How crystals that contain mercury compare in Young's modulus and elastic constant C44

None of the numbers below were measured. The Young's modulus and elastic constant C44 of these 10 crystals that contain mercury were calculated with Stillinger-Weber in LAMMPS 22 Jul 2025.

<table>
<tr><th>crystal</th><th>Young's modulus (GPa)</th><th>C44 (GPa)</th></tr>
<tr><td>HgTe (P6_422)</td><td>19</td><td>4.89</td></tr>
<tr><td>Hg8Te4Se3S (P3m1)</td><td>44</td><td>14.99</td></tr>
<tr><td>Zn6HgTe7 (R3m)</td><td>51</td><td>16.82</td></tr>
<tr><td>Zn3HgSeS3 (R3m)</td><td>87</td><td>29.85</td></tr>
<tr><td>Hg6Se5S (R3)</td><td>52</td><td>17.72</td></tr>
<tr><td>CdHg3Te4 (P-43m)</td><td>42</td><td>18.96</td></tr>
<tr><td>CdHg7Te2S6 (P3m1)</td><td>55</td><td>19.57</td></tr>
<tr><td>HgS (wurtzite)</td><td>65</td><td>21.88</td></tr>
<tr><td>ZnHg2Te3 (P3m1)</td><td>43</td><td>13.20</td></tr>
<tr><td>Zn2CdHgSe2S2 (P3m1)</td><td>85</td><td>29.37</td></tr>
</table>

The elastic constant C44 generally follows the Young's modulus. Crystals with a higher Young's modulus mostly show a higher elastic constant C44, even if not all of them do. Compare Hg8Te4Se3S with CdHg3Te4. Hg8Te4Se3S has a higher Young's modulus, 44 GPa against 42 GPa, and still its elastic constant C44, at 14.99 GPa, is lower than that of CdHg3Te4, at 18.96 GPa. No crystal in the table exceeds the elastic constant C44 of Zn3HgSeS3, at 29.85 GPa, and none falls below that of HgTe, at 4.89 GPa. Among the 6 crystals that contain tellurium, the mean elastic constant C44 is 14.74 GPa. The remaining crystals average 24.70 GPa.

Keep in mind that some of these crystals exist only on paper, and calculations like these cannot show whether all of them can be made.